We calculated density and mean nearest-neighbour distance for 8 crystals of space group I4mm with PBEsol in VASP 6.6.1, and the results are collected in the table below. Unlike the other columns, mean atomic mass follows from the chemical formula alone.

```
crystal      mean atomic mass (u)  density (g/cm³)  mean nearest-neighbour distance (Å)
Ba4BiSb                     146.7              5.7                               3.5505
WSiSe5                       86.7              3.5                               2.4144
ZrPtPb3O7                    85.0              9.8                               2.1355
Fe2Ni2Pt                     84.8             11.9                               2.5002
Zr4Ti4CdAg3                  82.7              7.3                               2.8273
MnCrGa                       58.9              8.4                               2.4087
LaTiAgO4                     51.2              6.7                               2.0455
KLaTiO4                      41.4              5.1                               2.1022
```

The density is highest for Fe2Ni2Pt, at 11.9 g/cm³, and lowest for WSiSe5, at 3.5 g/cm³. There is no obvious pattern connecting density with mean nearest-neighbour distance in the table. Calculations like these do not tell us whether every one of these crystals can actually be made, and some exist only on paper.